### Calculated outward shift of the neighbours and maximum shift of a host atom of point defects in crystals that contain zinc

The following table holds calculated outward shift of the neighbours and maximum shift of a host atom for 14 point defects in crystals that contain zinc. The calculations used SevenNet-l3i5 and were run in SevenNet.

| crystal | crystal structure | defect | mean outward shift of neighbours (Å) | max. shift of a host atom (Å) |
|---|---|---|---|---|
| MgZn3O4 | P3m1 | Zn-on-Mg antisite, cell of 32 atoms | 0.02 | 0.03 |
| ZnCd2HgS4 | P3m1 | Hg-on-Cd antisite (site 2 of 2), cell of 32 atoms | 0.02 | 0.03 |
| Zn3Pd | P-6m2 | Zn vacancy (next to 12 Zn), cell of 35 atoms | −0.05 | 0.06 |
| ZnCu2PbS4 | I-4 | Cu vacancy (site 1 of 2), cell of 31 atoms | 0.00 | 0.07 |
| Zn2Ni3O8 | P6_3mc | Zn vacancy (4-fold site), cell of 25 atoms | 0.05 | 0.10 |
| MgZnGeO4 | Imma | Mg vacancy, cell of 27 atoms | 0.10 | 0.12 |
| MgZnCdO3 | P-3m1 | Cd-on-Mg antisite, cell of 48 atoms | 0.12 | 0.13 |
| Mg2Zn3SeS4 | R3m | Mg vacancy (next to 4 S), cell of 29 atoms | −0.11 | 0.13 |
| MgZnO2 | R-3m | Zn vacancy, cell of 27 atoms | 0.13 | 0.14 |
| Zn5Se2S3 | R3m | Zn vacancy (site 4 of 5), cell of 29 atoms | −0.04 | 0.15 |
| ZnCdTe2 | R3m | Zn vacancy, cell of 27 atoms | −0.15 | 0.21 |
| Zn2Cd2TeS3 | Pmm2 | Zn vacancy (next to 2 S and 2 Te), cell of 31 atoms | −0.12 | 0.29 |
| YZn3P3 | P6_3/mmc | Y vacancy, cell of 41 atoms | 0.07 | 0.41 |
| Zn5CdS6 | P3m1 | S vacancy (site 4 of 6), cell of 35 atoms | −0.03 | 0.91 |

The largest outward shift of the neighbours in the table belongs to the Zn vacancy in MgZnO2, the smallest outward shift of the neighbours to the Zn vacancy in ZnCdTe2. Knowing the maximum shift of a host atom of a crystal here says little about its outward shift of the neighbours. The mean outward shift of the neighbours is 0.08 Å for the 5 crystals that contain oxygen and −0.05 Å for the others.